The table below lists the distance to the site's neighbours, change in volume per atom and maximum gap near the Fermi level of 8 tantalum-doped crystals that contain oxygen, calculated with PBE in the unnamed code.

```
crystal     crystal structure                      defect  mean distance to neighbours (Å)  change in volume (%)  max. gap near the Fermi level (eV)
ZrHfSi2O8               I-4m2  Ta-doped, cell of 48 atoms                           2.1815                 -0.20                               4.007
Ca2NbBiO6                Amm2  Ta-doped, cell of 40 atoms                           1.8622                  0.06                               3.207
ZrTi2Pb3O9               Cmm2  Ta-doped, cell of 30 atoms                           1.8617                 -1.85                               2.518
ZrTiPb2O6                Pmm2  Ta-doped, cell of 40 atoms                           1.9784                 -2.34                               2.460
SrTiO3       cubic perovskite  Ta-doped, cell of 40 atoms                           1.9808                  1.38                               2.014
MgCdSn2O6                  R3  Ta-doped, cell of 40 atoms                           2.0270                  0.65                               1.718
WMoO6                    P4mm  Ta-doped, cell of 32 atoms                           1.9398                  0.60                               0.614
W3MoO12                    P4  Ta-doped, cell of 32 atoms                           1.9380                  2.22                               0.277
```

Crystals with a larger maximum gap near the Fermi level generally had a smaller change in volume per atom. The trend did not hold for Ta-doped ZrHfSi2O8 compared with Ta-doped ZrTiPb2O6. Although Ta-doped ZrHfSi2O8 had the larger maximum gap near the Fermi level (4.007 eV versus 2.460 eV), its change in volume per atom (-0.20 %) was larger than that of Ta-doped ZrTiPb2O6 (-2.34 %). The mean change in volume per atom was -1.46 % among the 3 crystals that contain zirconium and 0.98 % among the rest. The change in volume per atom was largest for Ta-doped W3MoO12 (2.22 %) and smallest for Ta-doped ZrTiPb2O6 (-2.34 %).